This table holds calculated values of the defect formation energy and maximum shift of a host atom for 13 lithium interstitials. All calculations used MACE-MPA-0 and were run in MACE 0.3.16.

| crystal | crystal structure | defect | defect formation energy (eV) | max. shift of a host atom (Å) |
|---|---|---|---|---|
| SiGeSn2 | P3m1 | Li interstitial, cell of 37 atoms | −0.18 | 0.068 |
| Si5Ge5Sn4 | Cm | Li interstitial, cell of 29 atoms | −0.21 | 0.092 |
| Si3GeO8 | Cmmm | Li interstitial, cell of 25 atoms | 0.64 | 0.119 |
| ZnS | wurtzite | Li interstitial, cell of 37 atoms | −0.70 | 0.122 |
| Mg2ZnCdO4 | P3m1 | Li interstitial, cell of 33 atoms | −0.70 | 0.138 |
| HfO2 | P4_2/nmc | Li interstitial, cell of 25 atoms | 0.55 | 0.144 |
| MgZn3O4 | Pm | Li interstitial, cell of 33 atoms | −0.10 | 0.223 |
| MgS | rock salt | Li interstitial, cell of 33 atoms | 0.91 | 0.253 |
| MoSi2 | P6_222 | Li interstitial, cell of 28 atoms | 3.18 | 0.253 |
| Ga2O3 | R-3c | Li interstitial, cell of 41 atoms | −0.89 | 0.283 |
| ScAlIn2O6 | R3 | Li interstitial, cell of 41 atoms | −0.93 | 0.290 |
| BaTiO3 | P4mm | Li interstitial, cell of 31 atoms | 0.20 | 0.402 |
| Li | bcc | Li interstitial, cell of 33 atoms | 0.70 | 1.177 |

At the top of the range in defect formation energy sits the Li interstitial in MoSi2 with 3.18 eV, and at the bottom the Li interstitial in ScAlIn2O6 with −0.93 eV. No clear tendency links the maximum shift of a host atom to the defect formation energy in this table. For the 4 entries that contain silicon, the defect formation energy averages 0.86 eV. The remaining entries average −0.11 eV.

The defects are neutral, and their energies are for atoms exchanged with the pure elements.